Lattice parameter a, density, lattice parameter b and formation energy of crystals of space group Immm that contain nitrogen: calculated values

For 8 crystals of space group Immm that contain nitrogen, the lattice parameter a, density, lattice parameter b and formation energy were calculated with SevenNet 0.13.0 at the SevenNet-0 level. The results are given in the table.

```json
[
  {"crystal": "YSc2B2N5", "a (Å)": 2.82, "density (g/cm³)": 4.195, "b (Å)": 4.655, "formation energy (eV/atom)": -0.5419},
  {"crystal": "AlW2N3", "a (Å)": 2.93, "density (g/cm³)": 12.609, "b (Å)": 4.128, "formation energy (eV/atom)": -0.4819},
  {"crystal": "Ti4VN5", "a (Å)": 3.00, "density (g/cm³)": 5.453, "b (Å)": 4.220, "formation energy (eV/atom)": -1.6208},
  {"crystal": "HfTi4N5", "a (Å)": 3.06, "density (g/cm³)": 7.245, "b (Å)": 4.323, "formation energy (eV/atom)": -1.7948},
  {"crystal": "Sc2GaN3", "a (Å)": 3.14, "density (g/cm³)": 5.098, "b (Å)": 4.477, "formation energy (eV/atom)": -1.3371},
  {"crystal": "ZrHf2Nb2N5", "a (Å)": 3.19, "density (g/cm³)": 10.033, "b (Å)": 4.527, "formation energy (eV/atom)": -1.4621},
  {"crystal": "YSc4N5", "a (Å)": 3.25, "density (g/cm³)": 4.611, "b (Å)": 4.615, "formation energy (eV/atom)": -1.8843},
  {"crystal": "Y2TaN3O", "a (Å)": 3.92, "density (g/cm³)": 7.183, "b (Å)": 4.040, "formation energy (eV/atom)": -1.7559}
]
```

The formation energy ranges from −1.8843 eV/atom for YSc4N5 to −0.4819 eV/atom for AlW2N3. A tendency is observed for the formation energy to be lower where the lattice parameter a is larger.

Not every pair fits. For Sc2GaN3 the lattice parameter a is 3.14 Å and the formation energy is −1.3371 eV/atom. For Ti4VN5 they are 3.00 Å and −1.6208 eV/atom. The formation energy of Sc2GaN3 is higher, although its lattice parameter a is larger. A further exception is observed for ZrHf2Nb2N5 and HfTi4N5: the lattice parameter a of ZrHf2Nb2N5 is larger (3.19 Å against 3.06 Å), but its formation energy is higher than that of HfTi4N5 (−1.4621 eV/atom against −1.7948 eV/atom).